Below are effective electron mass and effective hole mass of 6 crystals that contain zinc. They come from PBE+D3 calculations run in CP2K 2026.2. The geometries used here were relaxed with r2SCAN first. No calculation was needed for the mean atomic mass. The formula gives it.

```
crystal        structure  mean atomic mass (u)  electron mass (mₑ)  hole mass (mₑ)
Zn2SiSnN4             Pc                    42                 0.2           0.914
Zn4SiGeSn2N8          P1                    44                 0.2           0.492
Zn2GeSnN4             Pc                    47                 0.1           0.389
Zn3SeS2               R3                    57                 0.2           0.372
Mg2ZnCd2HgTe6         P1                   109                 0.1           0.209
Zn4Te3Se           I-42m                    90                 0.1           0.191
```

For the effective hole mass, Zn4Te3Se marks the low end of the table and Zn2SiSnN4 the high end. Where the effective hole mass is larger, the mean atomic mass is usually lower. Mg2ZnCd2HgTe6 and Zn4Te3Se go against the tendency. The effective hole mass is larger for Mg2ZnCd2HgTe6, at 0.209 mₑ against 0.191 mₑ. Its mean atomic mass is still higher, at 109 u against 90 u. For the 3 crystals that contain tin, the mean effective hole mass is 0.598 mₑ. For the rest it is 0.257 mₑ.